### Point defects in crystals that contain arsenic compared by outward shift of the neighbours and maximum shift of a host atom

Here we have 11 point defects in crystals that contain arsenic. For each one, the outward shift of the neighbours and maximum shift of a host atom were calculated with PBE in GPAW.

```
crystal     crystal structure                                                                      defect  mean outward shift of neighbours (Å)  max. shift of a host atom (Å)
Al3GaB2As6                 Cm                                  As vacancy (site 2 of 6), cell of 35 atoms                                 −0.41                           0.48
AlGaInAs3                  Cm                  As vacancy (next to 2 Al, 1 Ga and 1 In), cell of 35 atoms                                 −0.17                           0.76
Ga4SbAs3                  R3m                                                Sb vacancy, cell of 31 atoms                                 −0.14                           0.60
AlIn2SbAs2              I-4m2  Al-on-Sb antisite, −3% biaxial strain in the (001) plane, cell of 30 atoms                                 −0.13                           0.22
Al4AsP3                   R3m                                   P vacancy (site 2 of 3), cell of 31 atoms                                 −0.13                           0.36
Al8As5P3                   Cm                                  Al vacancy (site 1 of 8), cell of 31 atoms                                 −0.03                           0.10
GaAs                 wurtzite                                         Ga-on-As antisite, cell of 36 atoms                                 −0.01                           0.06
AlGa2InAs4                 Pm                                         Ga-on-Al antisite, cell of 32 atoms                                  0.01                           0.02
Al3As2P                  P3m1                                          As-on-P antisite, cell of 24 atoms                                  0.06                           0.07
Ga2SbAs                  P3m1                                         Sb-on-As antisite, cell of 36 atoms                                  0.12                           0.15
Al3Ga5As8                  Cm                           As-on-Al antisite (site 1 of 3), cell of 32 atoms                                  0.13                           0.16
```

The outward shift of the neighbours and the maximum shift of a host atom tend to go opposite ways. A larger outward shift of the neighbours usually comes with a smaller maximum shift of a host atom. There can be exceptions. The As-on-Al antisite in Al3Ga5As8 and the Ga-on-As antisite in GaAs break the pattern. The outward shift of the neighbours of the As-on-Al antisite in Al3Ga5As8 is larger: 0.13 Å against −0.01 Å. But its maximum shift of a host atom is larger: 0.16 Å against 0.06 Å. In the table, the As vacancy in AlGaInAs3 has the largest maximum shift of a host atom. That value is 0.76 Å. At the other end sits the Ga-on-Al antisite in AlGa2InAs4, with 0.02 Å.